Calculated elastic constant C13, minimum optical phonon frequency and formation energy for crystals that contain tungsten

Here we look at 6 crystals that contain tungsten. For each one the table gives elastic constant C13, minimum optical phonon frequency and formation energy, calculated with SevenNet-0 using SevenNet 0.13.0.

| crystal | C13 (GPa) | min. optical phonon at Γ (cm⁻¹) | formation energy (eV/atom) |
|---|---|---|---|
| TiNbWN3 (P3m1) | 240.70 | 85.3 | −0.9208 |
| VW7N8 (P3m1) | 256.06 | 38.5 | −0.3817 |
| WN (WC type) | 234.11 | 303.3 | −0.2100 |
| WSiGe (I4mm) | 146.19 | 103.0 | −0.2011 |
| NbW3 (P4/mmm) | 254.55 | 68.2 | −0.1396 |
| CrFe8W3 (P3m1) | 188.51 | 80.0 | −0.1120 |

- Of all the crystals here, VW7N8 has the highest elastic constant C13, with 256.06 GPa. The lowest elastic constant C13 is found for WSiGe, with 146.19 GPa.
- For most crystals here, the minimum optical phonon frequency and the elastic constant C13 change in opposite directions. A higher minimum optical phonon frequency usually comes with a lower elastic constant C13.
- TiNbWN3 and CrFe8W3 go against this tendency. TiNbWN3 has the higher minimum optical phonon frequency of the two (85.3 cm⁻¹ and 80.0 cm⁻¹), but its elastic constant C13 of 240.70 GPa is higher than that of CrFe8W3, which is 188.51 GPa.
- It helps to look at a subset. Among the crystals, 3 contain nitrogen. Their mean elastic constant C13 is 243.62 GPa, against 196.42 GPa for the remaining ones.